**Band gap, formation energy and volume per atom of crystals that contain selenium**

The table below gives the calculated band gap, formation energy and volume per atom of 17 crystals that contain selenium, obtained with r2SCAN+D3(BJ) in VASP 6.6.1.

| crystal | structure | band gap (eV) | formation energy (eV/atom) | volume per atom (Å³) |
|---|---|---|---|---|
| Ga3Tl3TeSe5 | Cm | 0.49 | -0.4319 | 28.6 |
| HfTiSe2S2 | P3m1 | 0.30 | -1.5679 | 22.1 |
| Ta3MoSe8 | Imm2 | 0.00 | -0.8723 | 21.8 |
| Ga4Te2SeS | P3m1 | 0.63 | -0.5271 | 26.5 |
| GeSeS | Pc | 1.86 | -0.3710 | 26.1 |
| AuSbP2Se6 | C2 | 1.26 | -0.1037 | 25.5 |
| NbWTeSe3 | P3m1 | 0.00 | -0.6563 | 22.4 |
| WMoSe4 | Amm2 | 1.03 | -0.6828 | 20.5 |
| BiSe | P-3m1 | 0.00 | -0.3607 | 30.0 |
| NbMoSe4 | P-3m1 | 0.00 | -0.8529 | 21.3 |
| ZrHf2TaSe8 | P2/m | 0.00 | -1.3774 | 24.3 |
| Ga2Tl2TeSe3 | P3m1 | 0.00 | -0.3589 | 29.0 |
| TiPtSe3S | P3m1 | 0.00 | -0.9220 | 21.3 |
| TiSn3Se8 | C2/m | 0.00 | -0.6185 | 25.3 |
| Zr2TeSeS2 | P2/m | 0.00 | -1.5739 | 25.8 |
| Bi2TeSe2 | C2/m | 0.58 | -0.3876 | 31.1 |
| BiSb3Te4Se2 | Cm | 0.25 | -0.2364 | 31.4 |

At the top end, BiSb3Te4Se2 reaches a volume per atom of 31.4 Å³, and at the bottom end WMoSe4 has 20.5 Å³. On the whole, the formation energy is higher where the volume per atom is larger.

One exception is Zr2TeSeS2, whose volume per atom of 25.8 Å³ is larger than the 20.5 Å³ of WMoSe4, whilst its formation energy, -1.5739 eV/atom, is lower than -0.6828 eV/atom. GeSeS and Zr2TeSeS2 are close in volume per atom, 26.1 Å³ against 25.8 Å³, but not in formation energy, -0.3710 eV/atom against -1.5739 eV/atom.